## Crystals of two elements: calculated elastic constant C12, density and elastic constant C44

Below are calculated values of the elastic constant C12, density and elastic constant C44 for 10 crystals of two elements. The method is r2SCAN, and the program is the unnamed code.

```json
[
  {"crystal": "FeS2 (Pa-3)", "C12 (GPa)": 30, "density (g/cm³)": 5.05, "C44 (GPa)": 121},
  {"crystal": "TaMo2 (I4/mmm)", "C12 (GPa)": 153, "density (g/cm³)": 12.65, "C44 (GPa)": 101},
  {"crystal": "ThRh3 (Cu3Au type)", "C12 (GPa)": 137, "density (g/cm³)": 13.00, "C44 (GPa)": 85},
  {"crystal": "CuIr2 (I4/mcm)", "C12 (GPa)": 233, "density (g/cm³)": 18.23, "C44 (GPa)": 78},
  {"crystal": "OsO3 (ReO3 type)", "C12 (GPa)": 74, "density (g/cm³)": 7.63, "C44 (GPa)": 72},
  {"crystal": "PdSb (NiAs type)", "C12 (GPa)": 109, "density (g/cm³)": 9.19, "C44 (GPa)": 45},
  {"crystal": "CdAu (CsCl type)", "C12 (GPa)": 105, "density (g/cm³)": 13.63, "C44 (GPa)": 43},
  {"crystal": "YB6 (Pm-3m)", "C12 (GPa)": 29, "density (g/cm³)": 3.74, "C44 (GPa)": 42},
  {"crystal": "Lu2C (R-3m)", "C12 (GPa)": 50, "density (g/cm³)": 9.75, "C44 (GPa)": 23},
  {"crystal": "RbF (rock salt)", "C12 (GPa)": 13, "density (g/cm³)": 3.88, "C44 (GPa)": 9}
]
```

The density of CuIr2 is 18.23 g/cm³, the highest in the table. The density of YB6 is 3.74 g/cm³, the lowest. As a tendency, the density is higher in crystals whose elastic constant C12 is higher. This does not hold for every pair. TaMo2 does not fit the pattern when set beside CdAu. Its elastic constant C12 is higher (153 GPa against 105 GPa). Its density is lower (12.65 g/cm³ against 13.63 g/cm³).